Antimony-doped crystals: substitution energy, change in volume per atom and distance to the site's neighbours

For 13 antimony-doped crystals I computed the substitution energy, change in volume per atom and distance to the site's neighbours using PBE as implemented in VASP 6.6.1. The values are collected below.

| crystal | crystal structure | defect | substitution energy (eV) | change in volume (%) | mean distance to neighbours (Å) |
|---|---|---|---|---|---|
| PdSe | P4_2/m | Sb-doped, cell of 32 atoms | 0.3 | 2.5 | 2.7595 |
| Mg4P2Se | P4/mmm | Sb-doped, cell of 28 atoms | 0.9 | 1.2 | 2.7841 |
| SiGe3 | R3m | Sb-doped, cell of 28 atoms | 0.8 | 2.8 | 2.6767 |
| Si5Ge3 | P3m1 | Sb-doped, −3% biaxial strain in the (0001) plane, cell of 32 atoms | 1.2 | 1.0 | 2.5793 |
| Mg2Ge | antifluorite | Sb-doped, cell of 24 atoms | 0.1 | 2.4 | 2.9575 |
| Ba2TaSnO6 | P4/mmm | Sb-doped, cell of 40 atoms | 0.9 | 1.1 | 2.2177 |
| Ti6Sn2B | P-62m | Sb-doped, cell of 27 atoms | -0.6 | -0.3 | 2.8443 |
| Si3N4 | P6_3/m | Sb-doped, cell of 28 atoms | 6.8 | 4.6 | 2.0510 |
| Co3IrSi4 | R3 | Sb-doped, cell of 32 atoms | 2.4 | 2.5 | 2.7124 |
| Pt3SiGe | Cmcm | Sb-doped, cell of 30 atoms | 0.6 | 1.7 | 2.6959 |
| Li6LaYBi4 | P2/m | Sb-doped, cell of 24 atoms | -0.4 | -0.8 | 3.0807 |
| ZrTiNi2O6 | R3 | Sb-doped, cell of 40 atoms | 0.6 | 3.9 | 2.2466 |
| Nb8N5 | Cmmm | Sb-doped, cell of 26 atoms | 4.4 | 2.5 | 2.4573 |

The distance to the site's neighbours ranges from 2.0510 Å for Sb-doped Si3N4 to 3.0807 Å for Sb-doped Li6LaYBi4. There is a tendency for the substitution energy to be lower in crystals whose distance to the site's neighbours is larger, but it does not hold for every pair. Compare Sb-doped Co3IrSi4 with Sb-doped ZrTiNi2O6: the first has the larger distance to the site's neighbours (2.7124 Å against 2.2466 Å) and still the higher substitution energy (2.4 eV against 0.6 eV).